This page collects 13 crystals that contain oxygen together with their volume per atom and band gap, which we calculated with r2SCAN+D4 using VASP. The mean atomic mass is included for reference and is fixed by the formula, not by any calculation.

```
crystal           structure  mean atomic mass (u)  volume per atom (Å³)  band gap (eV)
LaAlO3     cubic perovskite                 42.78                 10.76          4.028
InP2BrO4             P4/mmm                 40.08                 12.91          0.000
BiClO                P4/nmm                 86.81                 18.71          3.015
GaAgO2                 R-3m                 52.40                 11.90          1.101
In2O                  Pn-3m                 81.88                 21.02          0.000
Ag3PO3                  R3c                 57.51                 13.36          1.386
AlNO4                   I-4                 17.50                 10.67          6.749
BaO               NiAs type                 76.66                 20.37          2.901
Rb2O           antifluorite                 62.31                 25.50          1.849
BPO4                    I-4                 17.63                 10.37          8.341
BaMgO2               P4/mmm                 48.41                 16.56          0.719
AgBO2                 I-42d                 37.67                  9.18          1.699
LiAl2AgO4             P-6m2                 29.10                 10.26          2.499
```

There is a general tendency for the mean atomic mass to be higher in crystals whose volume per atom is larger, with some exceptions. The tendency does not hold for AlNO4 and AgBO2. Although the volume per atom of AlNO4 is larger (10.67 Å³ against 9.18 Å³), its mean atomic mass is lower than that of AgBO2 (17.50 u against 37.67 u). Of all the crystals in the table, Rb2O has the largest volume per atom at 25.50 Å³, while AgBO2 has the smallest at 9.18 Å³.